**Calculated effective electron mass, effective hole mass and minimum direct gap of crystals that contain gallium**

This table gives the effective electron mass, effective hole mass and minimum direct gap of 13 crystals that contain gallium as calculated with LDA in CP2K 2026.2. Structural relaxation was not part of these runs. It had been done before, with PBEsol. Unlike the other columns, the mean atomic mass needs no calculation. It is fixed by the chemical formula.

```
crystal	electron mass (mₑ)	hole mass (mₑ)	minimum direct gap (eV)	mean atomic mass (u)
ScAl2GaN4 (P3m1)	0.94	0.766	2.87	28.08
MgScGaO4 (R3m)	0.41	1.405	3.22	29.00
Sc5GaInN7 (Cm)	0.40	0.647	1.06	36.24
Al6GaN7 (R3m)	0.37	0.762	3.36	23.55
Al2GaP3 (P3m1)	0.33	0.273	1.91	36.10
Sc2GaN3 (C2/m)	0.31	0.418	1.04	33.61
LaSc5GaN7 (Cm)	0.28	0.779	0.69	37.96
Al2GaN3 (Cm)	0.28	0.651	3.40	27.62
AlGa3O6 (R3)	0.27	1.422	3.39	33.21
AlGaIn3N5 (Cm)	0.11	0.658	0.76	51.12
ScGa2In3P6 (Cm)	0.11	0.235	0.82	59.56
Al4GaAs5 (R3m)	0.09	0.189	1.15	55.23
Ga5SbAs2P2 (Cm)	0.04	0.076	0.34	68.22
```

As a rule, where the mean atomic mass is higher, the minimum direct gap is smaller. The tendency does not hold for AlGa3O6 compared with ScAl2GaN4. With 33.21 u its mean atomic mass is higher than the 28.08 u of ScAl2GaN4, while its minimum direct gap of 3.39 eV is larger than 2.87 eV. Sc2GaN3 and AlGa3O6 have nearly the same mean atomic mass, 33.61 u and 33.21 u, but clearly different minimum direct gap: 1.04 eV against 3.39 eV.